Ionisation energy and minimum direct gap of films that contain oxygen

The table below gives the ionisation energy and minimum direct gap of 6 films that contain oxygen, calculated with RPBE in Quantum ESPRESSO. The structures used here come from an earlier relaxation with PBE.

| crystal | crystal structure | film | ionisation energy (eV) | minimum direct gap (eV) |
|---|---|---|---|---|
| Rh2O3(0001) | R-3c | 7.0 Å | 4.762 | 0.369 |
| ZnO(10-10) | wurtzite | 11.4 Å | 5.670 | 1.030 |
| Ga2O3(100) | C2/m | 18.2 Å | 6.919 | 2.213 |
| SiGeO4(001) | P2_1/c | 4.7 Å | 7.197 | 1.594 |
| ZnWO4(001) | P2/c | 10.0 Å | 7.623 | 3.501 |
| SiO2(0001) | P3_121 | 5.5 Å | 8.196 | 3.630 |

The highest ionisation energy in the table belongs to SiO2(0001), at 8.196 eV, and the lowest to Rh2O3(0001), at 4.762 eV. As a rule, the minimum direct gap is larger where the ionisation energy is higher, though the trend is not strict. The trend does not hold for SiGeO4(001) and Ga2O3(100). Although SiGeO4(001) has a higher ionisation energy (7.197 eV versus 6.919 eV), its minimum direct gap is smaller, at 1.594 eV compared with 2.213 eV.